# Crystals that contain calcium: formation energy, mean nearest-neighbour distance and minimum optical phonon frequency

We calculated the formation energy, mean nearest-neighbour distance and minimum optical phonon frequency for 15 crystals that contain calcium, using PET-MAD-S 1.6 in UPET 0.3.1, and collected the results in the table that follows. The mean atomic mass column is different from the others, since it comes straight from the formula rather than from any calculation.

```
crystal             formation energy (eV/atom)  mean atomic mass (u)  mean nearest-neighbour distance (Å)  min. optical phonon at Γ (cm⁻¹)
CaLiAlF6 (P312)                        -3.8821                 20.89                                 1.88                           134.26
CaAu2SiS4 (I222)                       -0.9059                 73.79                                 2.28                            32.69
Ca2PbF6 (P-3m1)                        -3.6912                 44.59                                 2.37                            69.53
Ca3Br4F2 (I4/mmm)                      -2.8266                 53.09                                 2.51                           -27.57
CaZnBiF (P4/nmm)                       -1.7741                 83.36                                 2.59                            30.62
Ca2HfSe4 (I4/mmm)                      -1.6872                 82.08                                 2.64                           -76.17
CaMgAsI (Pmm2)                         -1.1169                 66.55                                 2.73                            45.32
Ca2Y2Bi2C (P-6m2)                      -0.5163                 98.28                                 2.79                            54.76
CaPb2P2 (P-3m1)                        -0.6210                103.29                                 2.81                            41.59
Ca6As3P (R-3m)                         -1.0852                 49.62                                 2.92                            47.42
CaInAs (P6_3/mmc)                      -0.4830                 76.61                                 3.05                            31.36
SrCaPI (P4/mmm)                        -1.4321                 71.39                                 3.07                           -73.16
Ca4GaSb (R-3m)                         -0.7108                 58.63                                 3.11                            73.49
CaIn3 (Cu3Au type)                     -0.4063                 96.13                                 3.31                            69.89
SrCaBi (Imm2)                          -0.9219                112.23                                 3.35                            46.92
```

Of all the crystals here, the mean nearest-neighbour distance is largest for SrCaBi (3.35 Å) and smallest for CaLiAlF6 (1.88 Å). Looking across the table, a larger mean nearest-neighbour distance tends to come with a higher formation energy. Compare Ca2HfSe4 with CaAu2SiS4. The mean nearest-neighbour distance is larger for Ca2HfSe4 (2.64 Å against 2.28 Å), but the formation energy of Ca2HfSe4 is lower (-1.6872 eV/atom against -0.9059 eV/atom). Another exception shows up when you put SrCaPI next to Ca2Y2Bi2C. The mean nearest-neighbour distance of SrCaPI is larger, 3.07 Å to 2.79 Å, while its formation energy is lower, -1.4321 eV/atom to -0.5163 eV/atom.

A quick word on the negative numbers below. They are imaginary phonon frequencies written with a minus sign, and having even one of them means this form of the structure is not stable.